Densities of states near the Fermi level in crystals that contain lead

Below you find the densities of states near the Fermi level of 9 crystals that contain lead. None of these values were measured. They were calculated with LDA in GPAW. Before these calculations, the structures were relaxed. The method used for that step was PBE+D3(BJ). The mean atomic mass was not computed by the program. It is simply worked out from the formula.

\begin{tabular}{lrrr}
\hline
crystal & structure & DOS within 0.2 eV of the Fermi level (states/eV per atom) & mean atomic mass (u) \\
\hline
SnPbBi2 & R3m & 0.4 & 186.0 \\
GePbI6 & P312 & 0.8 & 130.2 \\
HgPbSeS & P-6m2 & 0.2 & 129.7 \\
TaPbPCl & P3m1 & 0.4 & 113.6 \\
Sn2Pb2Se3S3 & C2/m & 0.5 & 98.5 \\
VSnPbC & Pmm2 & 0.7 & 97.2 \\
MgPbI2O2 & Pmm2 & 0.5 & 86.2 \\
Cu2PbP2Cl2 & Fmm2 & 0.4 & 66.7 \\
Al2GePbO6 & P-3m1 & 0.1 & 43.0 \\
\hline
\end{tabular}

Which crystal has the highest density of states near the Fermi level? The answer is GePbI6, with 0.8 states/eV per atom. The lowest density of states near the Fermi level is found for Al2GePbO6, with 0.1 states/eV per atom. Next, compare the density of states near the Fermi level with the mean atomic mass. In this table, the two show no clear relation.